# Screening of crystals of space group Pmc2_1 that contain arsenic: lattice parameter c and lattice parameter b

This table reports calculated lattice parameter c and lattice parameter b for 6 crystals of space group Pmc2_1 that contain arsenic. All values come from PET-MAD-S 1.6 calculations performed in UPET.

```
crystal	c (Å)	b (Å)
Co2AsP	5.118	5.6977
Ru2AsP	5.596	6.2767
Mo2AsP	5.833	6.4075
GaInAsN	5.980	6.5803
AlGaAsP	6.480	6.7987
GaInAs2	6.858	7.2052
```

Without exception, each crystal occupies the same position whether the table is ordered by lattice parameter c or by lattice parameter b. Taking separately the 3 crystals that contain gallium, one finds a mean lattice parameter b of 6.8614 Å for them and of 6.1273 Å for the rest. GaInAs2 shows the largest lattice parameter b in the set, 7.2052 Å, while the smallest lattice parameter b, 5.6977 Å, is found for Co2AsP.